### Calculated volume per atom and density of crystals of space group Cmm2

Consider the following 11 crystals of space group Cmm2. Their volume per atom and density were calculated using UPET at the PET-OMat-S level, and the results are given in the table.

```
crystal        volume per atom (Å³)  density (g/cm³)
Li3TaTe2Se2                   33.87              3.8
Mg3HgSe2S2                    25.86              4.0
Zn6Cd2Te2SeS5                 24.29              4.8
Si3Ge2SnC2                    16.72              4.6
WMoO6                         14.36              5.4
Ta2MoO8                       14.14              6.3
Ni3Pt5                        14.01             17.1
Fe8Co5Pd3                     12.48              8.8
TaFeO4                        11.48              7.2
NbIrRu2O8                     11.19              7.6
Hf2TiSiO8                     10.96              7.1
```

As a general tendency, where the volume per atom is larger, the density is lower. Compare Ni3Pt5 with Hf2TiSiO8. The volume per atom of Ni3Pt5 is larger (14.01 Å³ against 10.96 Å³), while its density is higher (17.1 g/cm³ against 7.1 g/cm³). Density is the mean atomic mass divided by the volume per atom. For Ni3Pt5 the mean atomic mass is 143.93 u, against 46.74 u for Hf2TiSiO8, and this more than makes up for the larger volume per atom of Ni3Pt5, which is why it is the denser.